## Films that contain yttrium: minimum direct gap, surface energy, ionisation energy and electron affinity

For 16 films that contain yttrium, the following table gives the minimum direct gap, surface energy, ionisation energy and electron affinity as calculated with PBE in VASP 6.6.1.

| crystal | crystal structure | film | minimum direct gap (eV) | surface energy (J/m²) | ionisation energy (eV) | electron affinity (eV) |
|---|---|---|---|---|---|---|
| YInB2N4(010) | Cm | 5.8 Å | 0.830 | 0.437 | 4.34 | 3.544 |
| Y2Sc2InN5(110) | I4/mmm | 4.7 Å | 0.355 | 0.875 | 3.26 | 2.903 |
| Y3In2N5(11-20) | R-3m | 3.4 Å | 0.749 | 1.410 | 3.63 | 3.041 |
| YScN2(100) | P4/nmm | 6.7 Å | 1.032 | 2.016 | 3.13 | 2.095 |
| YAl2InN4(11-20) | P3m1 | 6.8 Å | 1.466 | 0.952 | 4.44 | 3.046 |
| Y2ScInN4(11-20) | R-3m | 5.1 Å | 0.328 | 2.180 | 3.33 | 3.007 |
| KYC4(010) | C2/m | 9.7 Å | 2.473 | 0.618 | 5.48 | 3.040 |
| YScAlN3(11-20) | P3m1 | 4.8 Å | 0.675 | 2.305 | 3.46 | 2.787 |
| YPbPSe(110) | P4/mmm | 11.8 Å | 0.193 | 0.335 | 3.44 | 3.268 |
| La2LuYO6(010) | Cm | 3.8 Å | 2.848 | 0.846 | 4.51 | 1.669 |
| YSc2AlN4(11-20) | R3m | 4.8 Å | 1.149 | 2.182 | 3.54 | 2.391 |
| Y2ScNbO7(010) | Cm | 14.4 Å | 3.743 | 1.175 | 5.46 | 1.775 |
| YAlO3(11-20) | R-3c | 8.0 Å | 3.878 | 1.219 | 6.37 | 2.504 |
| YScAlInN4(010) | Cm | 7.0 Å | 1.459 | 1.095 | 4.20 | 2.767 |
| Y2Te2O(11-20) | P-6m2 | 6.0 Å | 0.722 | 0.443 | 4.29 | 3.566 |
| YSc2InN4(100) | I-4m2 | 4.7 Å | 0.869 | 0.850 | 3.57 | 2.696 |

The minimum direct gap is largest for YAlO3(11-20), at 3.878 eV, and smallest for YPbPSe(110), at 0.193 eV. Where the minimum direct gap is larger, the ionisation energy is mostly higher too.

YScN2(100) and YScAlN3(11-20) go against this tendency: YScN2(100) has the larger minimum direct gap (1.032 eV against 0.675 eV), yet its ionisation energy is lower (3.13 eV against 3.46 eV). Another exception appears with YSc2AlN4(11-20) and Y2Te2O(11-20). The minimum direct gap of YSc2AlN4(11-20) is larger, 1.149 eV compared with 0.722 eV for Y2Te2O(11-20), but its ionisation energy (3.54 eV) is lower than that of Y2Te2O(11-20) (4.29 eV). The mean minimum direct gap is 2.798 eV among the 4 crystals that contain oxygen and 0.965 eV among the others.